Crystals that contain scandium: effective electron mass, mean nearest-neighbour distance, band gap and density

Below are the effective electron mass, mean nearest-neighbour distance, band gap and density of 11 crystals that contain scandium. All values were calculated with vdW-DF-cx using SIESTA 5.4.2.

| crystal | electron mass (mₑ) | mean nearest-neighbour distance (Å) | band gap (eV) | density (g/cm³) |
|---|---|---|---|---|
| Sc4AlInN6 (Cm) | 0.403 | 2.19 | 0.8 | 5.1 |
| ScPdP (half-Heusler) | 0.817 | 2.58 | 0.6 | 5.7 |
| Sc2HfGeO7 (Cm) | 1.570 | 1.89 | 4.4 | 5.1 |
| ScGe2SbTe5 (P3m1) | 0.271 | 2.94 | 0.4 | 6.0 |
| ScN (P6_3/mmc) | 0.342 | 2.14 | 0.4 | 3.7 |
| Sc2Al3InN6 (Cm) | 0.546 | 2.12 | 1.6 | 5.0 |
| Sc4ZnCdO8 (F-43m) | 0.381 | 2.08 | 3.1 | 4.6 |
| ScInH2F2 (R3m) | 0.297 | 2.04 | 0.7 | 3.5 |
| ScInCS (P3m1) | 1.265 | 2.22 | 1.0 | 4.1 |
| Sc2GeSnO7 (Cm) | 0.502 | 1.91 | 3.1 | 4.4 |
| ScBO3 (R-3c) | 1.422 | 1.54 | 4.3 | 3.5 |

- As a rough rule here, the larger the mean nearest-neighbour distance, the smaller the band gap.
- Sc2Al3InN6 and ScInH2F2 go against this. The mean nearest-neighbour distance of Sc2Al3InN6 is larger (2.12 Å versus 2.04 Å), but its band gap, 1.6 eV, is larger than the 0.7 eV of ScInH2F2.
- The mean nearest-neighbour distance ranges from 1.54 Å for ScBO3 up to 2.94 Å for ScGe2SbTe5.